We calculate volume per atom and density for 9 crystals of space group I4/mmm that contain tantalum with r2SCAN+rVV10, using VASP, and list them below. The atomic mass column needs no calculation. Each value derives from the formula.

```
crystal,volume per atom (Å³),mean atomic mass (u),density (g/cm³)
SrLi2Ta2O7,11.702,47.9,6.8
TaAl3,15.565,65.5,7.0
BaLi2Ta2O7,11.907,52.1,7.3
TaSi2,14.470,79.0,9.1
TaAs2,16.557,110.3,11.1
TaPd3,15.123,125.1,13.7
Ta,18.341,180.9,16.4
TaAu2,17.191,191.6,18.5
TaW2,16.323,182.9,18.6
```

The volume per atom ranges from 11.702 Å³ for SrLi2Ta2O7 to 18.341 Å³ for Ta. Crystals with a higher mean atomic mass tend to have a larger volume per atom as well. Compare TaSi2 with TaAl3: the mean atomic mass of TaSi2 is higher at 79.0 u (against 65.5 u), but its volume per atom of 14.470 Å³ is smaller than the 15.565 Å³ of TaAl3.